## Elastic constant C44, elastic constant C12, Young's modulus and volume per atom of crystals that contain sulfur

The values below are calculated, not measured. They give the elastic constant C44, elastic constant C12, Young's modulus and volume per atom of 18 crystals that contain sulfur, from Stillinger-Weber runs in LAMMPS.

```
crystal,structure,C44 (GPa),C12 (GPa),Young's modulus (GPa),volume per atom (Å³)
Cd2Hg6Te6SeS,R3m,15.8,35.18,45.8,31.820
Hg3TeS2,P3m1,17.7,43.32,47.7,27.587
Hg6TeSe3S2,P3m1,17.3,42.08,49.2,27.871
Zn2Hg4Te3S3,P3m1,17.3,53.70,49.2,26.730
CdHg2Te2S,P3m1,16.7,37.30,49.2,30.572
Hg4TeS3,P3m1,18.5,47.63,51.8,26.934
ZnHg6S7,I-4m2,22.7,47.21,60.1,24.282
Cd2Hg6Se3S5,P3m1,22.5,45.28,66.5,26.109
Cd3Hg3TeS5,P3m1,25.0,44.64,72.1,26.309
Zn2HgS3,P3m1,22.3,65.49,73.3,21.483
ZnCdHg2S4,P3m1,26.7,54.95,81.7,23.579
Zn2CdHgSe2S2,P3m1,29.4,47.08,84.5,23.916
Cd6TeSeS4,P3m1,31.7,35.17,85.0,26.660
Zn6Cd2SeS7,P3m1,27.2,57.78,87.0,21.317
Zn5Te2SeS2,I-4m2,36.2,56.81,88.1,23.995
Zn3Cd2HgS6,P3m1,26.9,57.25,89.0,22.199
Cd5HgSeS5,P3m1,33.4,37.31,91.1,25.341
Zn6TeSeS4,P3m1,27.9,84.81,94.7,22.024
```

The elastic constant C44 and the Young's modulus tend to rise together. A higher elastic constant C44 usually comes with a higher Young's modulus. Compare Zn2CdHgSe2S2 and Zn3Cd2HgS6: elastic constant C44 29.4 GPa and 26.9 GPa, Young's modulus 84.5 GPa and 89.0 GPa. Here the crystal with the higher elastic constant C44 has the lower Young's modulus, against the trend. A further case does not fit either. For Zn5Te2SeS2 the elastic constant C44 is 36.2 GPa, and for Zn6TeSeS4 it is 27.9 GPa. The elastic constant C44 of Zn5Te2SeS2 is therefore higher. Its Young's modulus, however, is lower: 88.1 GPa for Zn5Te2SeS2 and 94.7 GPa for Zn6TeSeS4. Of all crystals here, Zn6TeSeS4 has the highest Young's modulus. Its value is 94.7 GPa. The lowest Young's modulus belongs to Cd2Hg6Te6SeS, with 45.8 GPa.